## Change in volume per atom, distance to the site's neighbours and density of states near the Fermi level of point defects in crystals that contain tin

All values in the table are calculated. They cover the change in volume per atom, distance to the site's neighbours and density of states near the Fermi level of 7 point defects in crystals that contain tin and come from HSEsol runs in the unnamed plane-wave code.

```
crystal	crystal structure	defect	change in volume (%)	mean distance to neighbours (Å)	DOS within 0.4 eV of the Fermi level (states/eV per atom)
Ti5Sn3	P6_3/mcm	Ge-doped, cell of 32 atoms	-1.2	2.7934	0.49
CoSn2	I4/mcm	Ni-doped, cell of 24 atoms	0.5	2.6924	0.32
Cu2AuPd6Sn3	Pmmm	25% Ga	1.3	2.7977	0.32
In3Au4Sn3	P3m1	Ag-doped, cell of 30 atoms	0.1	2.8308	0.31
Sn	diamond	12.5% Fe	-4.8	2.6526	0.29
AuSn	NiAs type	6.25% Si	-1.4	2.6460	0.26
Ag2HgSnTe2Se2	Fmm2	Bi-doped, cell of 32 atoms	1.5	2.9019	0.11
```

Ge-doped Ti5Sn3 has the highest density of states near the Fermi level in the table (0.49 states/eV per atom), and Bi-doped Ag2HgSnTe2Se2 the lowest density of states near the Fermi level (0.11 states/eV per atom). The values give no clear sign that distance to the site's neighbours and density of states near the Fermi level are connected in this set.